Calculations with r2SCAN+D3(BJ)-ATM in the unnamed plane-wave code give the volume per atom and density of 8 crystals of two elements, collected in the table below.

| crystal | volume per atom (Å³) | density (g/cm³) |
|---|---|---|
| Th5Sb3 (P6_3/mcm) | 30.415 | 10.411 |
| YbSe (rock salt) | 24.284 | 8.617 |
| HgSe (rock salt) | 23.300 | 9.962 |
| ThP (CsCl type) | 22.243 | 9.818 |
| K2O (antifluorite) | 21.076 | 2.474 |
| Sc2O (I4_1/amd) | 15.343 | 3.821 |
| VO2 (P2_1/c) | 9.081 | 5.055 |
| LiF (rock salt) | 7.822 | 2.753 |

Th5Sb3 tops the list for volume per atom with 30.415 Å³, while LiF comes last with 7.822 Å³. As a rule, density and volume per atom rise together in this table. The tendency has exceptions, among them VO2 and K2O. Although the density of VO2 is higher, at 5.055 g/cm³ against 2.474 g/cm³, its volume per atom is smaller: 9.081 Å³ against 21.076 Å³. Density is simply the mean atomic mass divided by the volume per atom. With the mass in u and the volume in Å³, multiplying by 1.6605 gives the density in g/cm³.